For 12 crystals that contain tungsten, the Debye temperature and shear modulus were calculated in the unnamed plane-wave code with PBEsol, and the table collects the results.

| crystal | elastic Debye temperature (K) | shear modulus (GPa) |
|---|---|---|
| WPbS4 (I4_1/a) | 162.33 | 11.6 |
| ZrWC (P3m1) | 340.71 | 67.8 |
| RuW (Pmma) | 344.46 | 102.4 |
| Al3Ru3W2 (P-6m2) | 355.64 | 72.4 |
| Ni2Pt2W (C2/m) | 361.92 | 114.3 |
| CuIr2W (P4/mmm) | 376.56 | 140.4 |
| NbAl2W5 (P-4m2) | 417.64 | 141.4 |
| W2C (P-31m) | 471.17 | 183.5 |
| Co2W (cubic Laves) | 495.41 | 164.5 |
| TaWMo2N4 (Amm2) | 598.35 | 191.1 |
| WO3 (ReO3 type) | 600.13 | 131.8 |
| WB3 (R-3m) | 785.70 | 247.2 |

For shear modulus, the extremes were WB3 at 247.2 GPa and WPbS4 at 11.6 GPa. Where the shear modulus was higher, the Debye temperature was usually higher too. W2C and WO3 went against this. W2C had the higher shear modulus, 183.5 GPa against 131.8 GPa, but its Debye temperature, 471.17 K, was lower than the 600.13 K of WO3.